Crystals that contain zirconium: calculated maximum atomic spin moment and formation energy

The table lists the maximum atomic spin moment and formation energy of 8 crystals that contain zirconium, calculated with PBE+U in VASP 6.6.1.

```
crystal      structure  max. spin moment of an atom (μB)  formation energy (eV/atom)
Zr2FeAuF11        C2/m                               3.8                       -3.31
Zr2FeO5           Cmcm                               3.8                       -3.29
K2ZrNi3F12        R-3m                               1.8                       -2.98
ZrMnAgO4          Imma                               3.9                       -2.35
Zr2Ni3O8          C2/c                               1.7                       -2.27
ZrNi2O4           C2/c                               1.8                       -2.27
ZrCr4Sn5O15       Cmm2                               2.9                       -1.98
Gd3ZrBi5      P6_3/mcm                               7.0                       -0.67
```

Among these crystals, the formation energy is highest for Gd3ZrBi5 (-0.67 eV/atom) and lowest for Zr2FeAuF11 (-3.31 eV/atom). In this set, the maximum atomic spin moment does not follow the formation energy in any clear way.